Elastic constant C11, Grüneisen parameter and linear thermal expansion coefficient at 300 K for crystals that contain hafnium

Calculations with PET-OMAD-S in UPET gave the elastic constant C11, Grüneisen parameter and linear thermal expansion coefficient at 300 K shown here. The table contains 11 crystals that contain hafnium.

```
crystal   structure  C11 (GPa)  Grüneisen parameter at 300 K  linear thermal expansion at 300 K (×10⁻⁶/K)
ZrHf3N4      P4/mmm        452                          1.49                                            5
HfAlCu2     Heusler        168                          1.85                                           12
HfTi3N4       Pm-3m        561                          2.02                                            9
Hf3AlB8      P6/mmm        523                          1.44                                            6
Hf3Be      P6_3/mmc        143                          1.31                                            9
HfInAg2     Heusler        120                          2.37                                           15
ZrHf2C2N       I4mm        445                          1.68                                            6
Zr2HfN3      I4/mmm        433                          1.83                                            7
HfInAu2     Heusler        149                          2.59                                           14
HfAl3        I4/mmm        187                          1.60                                           11
Hf2Cd        I4/mmm        162                          3.22                                           25
```

Among these crystals, the elastic constant C11 is highest for HfTi3N4 (561 GPa). It is lowest for HfInAg2 (120 GPa). The linear thermal expansion coefficient at 300 K and the elastic constant C11 tend to move in opposite directions. Where the linear thermal expansion coefficient at 300 K is larger, the elastic constant C11 is mostly lower. Against the trend, the elastic constant C11 of HfTi3N4 is higher than that of ZrHf2C2N, at 561 GPa against 445 GPa. This holds although the linear thermal expansion coefficient at 300 K of HfTi3N4 is larger, at 9 ×10⁻⁶/K against 6 ×10⁻⁶/K. Split the table by whether the crystals contain nitrogen. The 4 that do have a mean elastic constant C11 of 473 GPa. The others average 207 GPa.